Calculated density and volume per atom of crystals of space group Amm2 that contain germanium

The following 8 crystals of space group Amm2 that contain germanium were calculated with PBEsol, using GPAW. For each crystal the table shows the density and volume per atom.

```
crystal	density (g/cm³)	volume per atom (Å³)
Si3Ge5	4.02	23.1
Si14GeSn	2.89	21.0
Ca2Mg2ScHfGe4	5.17	20.6
Y4Al4SiGe3	4.99	19.7
Y2GaRe4GeC2	11.43	15.8
NbSi3Ge2C2	4.59	15.7
Pd5RuGe3	10.65	14.7
V2Si3Ge	5.49	13.0
```

The density and the volume per atom tend to move in opposite directions here: a higher density usually comes with a smaller volume per atom. The trend does not hold for Ca2Mg2ScHfGe4 and NbSi3Ge2C2. The density is 5.17 g/cm³ for Ca2Mg2ScHfGe4 and 4.59 g/cm³ for NbSi3Ge2C2, while the volume per atom is 20.6 Å³ and 15.7 Å³ respectively, so the volume per atom of Ca2Mg2ScHfGe4 is larger. Even though its atoms take up more room, Ca2Mg2ScHfGe4 ends up denser than NbSi3Ge2C2. The reason is simply that the average atom in Ca2Mg2ScHfGe4 is heavier, at 64 u compared with 43 u. Y2GaRe4GeC2 and V2Si3Ge do not follow the tendency either. Although the density of Y2GaRe4GeC2 is higher (11.43 g/cm³ versus 5.49 g/cm³), Y2GaRe4GeC2 has a volume per atom that is larger than that of V2Si3Ge, 15.8 Å³ versus 13.0 Å³. Comparing Y2GaRe4GeC2 with V2Si3Ge, the heavier atoms of Y2GaRe4GeC2 (109 u on average, against 43 u) explain why it is denser despite its larger volume per atom. The volume per atom ranges from 13.0 Å³ for V2Si3Ge to 23.1 Å³ for Si3Ge5.